For 8 crystals that contain molybdenum we list here the densities of states near the Fermi level, which were obtained from calculations with r2SCAN, carried out in the unnamed plane-wave code. The geometries on which these values rest were obtained earlier by relaxation with PBE. Unlike the other columns, the mean atomic mass requires no calculation of this kind, since it is fixed by the formula alone.

| crystal | DOS within 0.2 eV of the Fermi level (states/eV per atom) | mean atomic mass (u) |
|---|---|---|
| CoMo2S4 (C2/m) | 0.39 | 54.2 |
| VWMoSi6 (Fmm2) | 0.32 | 55.5 |
| WMo3N4 (P2/m) | 0.42 | 66.0 |
| NiMo (P4/mmm) | 0.95 | 77.3 |
| W2MoN3 (Immm) | 0.58 | 84.3 |
| TiTaMo4 (Amm2) | 0.63 | 102.1 |
| AuIrMo6 (Pm-3) | 1.03 | 120.6 |
| W5Mo2 (Fmmm) | 0.44 | 158.7 |

The density of states near the Fermi level and the mean atomic mass tend to go together: where the density of states near the Fermi level is higher, the mean atomic mass is mostly higher as well. The tendency does not hold everywhere. Compared with W5Mo2, NiMo has the higher density of states near the Fermi level (0.95 states/eV per atom against 0.44 states/eV per atom) but a mean atomic mass that is lower, 77.3 u against 158.7 u.